**Elastic constant C44, maximum zone-centre phonon frequency without LO shift and elastic constant C12 for a set of crystals that contain potassium**

Calculations with PBE+D3(BJ) in SIESTA 5.4.2 give the elastic constant C44, maximum zone-centre phonon frequency without LO shift and elastic constant C12 for each of the 7 crystals that contain potassium in the table.

| crystal | C44 (GPa) | max. phonon at Γ, no LO shift (cm⁻¹) | C12 (GPa) |
|---|---|---|---|
| K2MgH2F2 (I4/mmm) | 15.6 | 1101.8 | 17.92 |
| KAgSnF6 (F-43m) | 1.9 | 512.3 | 22.08 |
| KSr2AsBr2 (P-6m2) | 14.1 | 191.3 | 22.70 |
| KAgGeF6 (F-43m) | 5.1 | 544.6 | 24.14 |
| KSr2AsCl2 (P-6m2) | 11.8 | 204.1 | 25.15 |
| KPb2PCl2 (P-6m2) | 20.2 | 238.6 | 27.40 |
| KAgSiF6 (F-43m) | 8.8 | 686.8 | 30.52 |

No crystal in the table has an elastic constant C12 above that of KAgSiF6, which is 30.52 GPa, and none has one below that of K2MgH2F2, which is 17.92 GPa. No clear connection between the maximum zone-centre phonon frequency without LO shift and the elastic constant C12 can be read from this table. Along the series KAgSiF6 30.52 GPa, KAgGeF6 24.14 GPa, KAgSnF6 22.08 GPa, where one element moves down its group, the elastic constant C12 falls at each step.